# Calculated lattice parameter c and mean nearest-neighbour distance of crystals of space group Pmm2 that contain selenium

The table below lists the lattice parameter c and mean nearest-neighbour distance of 6 crystals of space group Pmm2 that contain selenium. All values were calculated with PBE+D3 in VASP.

```
crystal    c (Å)  mean nearest-neighbour distance (Å)
CdHgTeSe    6.30                                2.714
Hg4Te2SeS   6.25                                2.671
MgHgTeSe    6.15                                2.659
Cd4Te2SeS   6.21                                2.653
ZnHgTeSe    6.15                                2.581
Zn4Te2SeS   5.78                                2.459
```

On the whole, the mean nearest-neighbour distance increased with the lattice parameter c, so that crystals with a larger lattice parameter c mostly had a larger mean nearest-neighbour distance. A comparison of Cd4Te2SeS and MgHgTeSe gave a contrary result: Cd4Te2SeS had a larger lattice parameter c (6.21 Å, against 6.15 Å for MgHgTeSe), but its mean nearest-neighbour distance was smaller (2.653 Å, against 2.659 Å).